Films with (100) faces: calculated surface energy and mean nearest-neighbour distance

The surface energy and mean nearest-neighbour distance given below for 11 films with (100) faces were obtained from PBE calculations performed with CP2K 2026.2.

```
crystal         crystal structure    film  surface energy (J/m²)  mean nearest-neighbour distance (Å)
SiO2(100)                P4_12_12   5.0 Å                  0.668                               1.6385
CoNiSi2(100)                 P2_1  13.4 Å                  1.802                               2.2880
ZrNiSi2(100)               Pmn2_1   3.8 Å                  1.485                               2.4291
TiSi(100)                    Pnma   9.8 Å                  2.337                               2.4638
Ru2Sb2TeS(100)               P2_1  11.9 Å                  0.919                               2.4940
TiPdSi2(100)               Pmn2_1   7.8 Å                  1.142                               2.5047
PtGe(100)                    Pnma   5.8 Å                  1.283                               2.5096
HfTiSi2(100)               Pmn2_1   3.7 Å                  1.966                               2.5291
ZnAl4Pd(100)                 I422   6.2 Å                  1.018                               2.5526
CdPtPb(100)                P4/nmm   7.1 Å                  0.534                               2.7974
Lu2InPd2(100)              P4/mbm   7.5 Å                  1.293                               2.8350
```

Lu2InPd2(100) shows the largest mean nearest-neighbour distance of all entries, 2.8350 Å. At the other end of the range lies SiO2(100), with 1.6385 Å. Within this set, the mean nearest-neighbour distance shows no systematic dependence on the surface energy.